I ran rVV10 calculations in the unnamed code for 7 crystals of space group Cm, and the table collects the resulting Poisson's ratio, mean nearest-neighbour distance, bulk modulus and shear modulus.

| crystal | Poisson's ratio | mean nearest-neighbour distance (Å) | bulk modulus (GPa) | shear modulus (GPa) |
|---|---|---|---|---|
| GeSnPb6Se8 | 0.286 | 2.7670 | 26.71 | 13.36 |
| Bi2Te2Se | 0.294 | 3.0716 | 31.65 | 15.14 |
| Ge7SnTe4 | 0.291 | 2.6038 | 35.80 | 17.40 |
| W3Te5Se | 0.241 | 2.6841 | 41.27 | 25.83 |
| W2Te3S | 0.219 | 2.6035 | 42.28 | 29.21 |
| NbMoS4 | 0.256 | 2.4536 | 55.01 | 32.02 |
| AlGa2InO6 | 0.255 | 1.9051 | 80.07 | 46.84 |

Crystals with a higher bulk modulus tend to have a smaller mean nearest-neighbour distance, though this is a tendency rather than a strict rule. The trend does not hold everywhere. Bi2Te2Se has a higher bulk modulus than GeSnPb6Se8 (31.65 GPa vs. 26.71 GPa), and still its mean nearest-neighbour distance (3.0716 Å) is larger than that of GeSnPb6Se8 (2.7670 Å).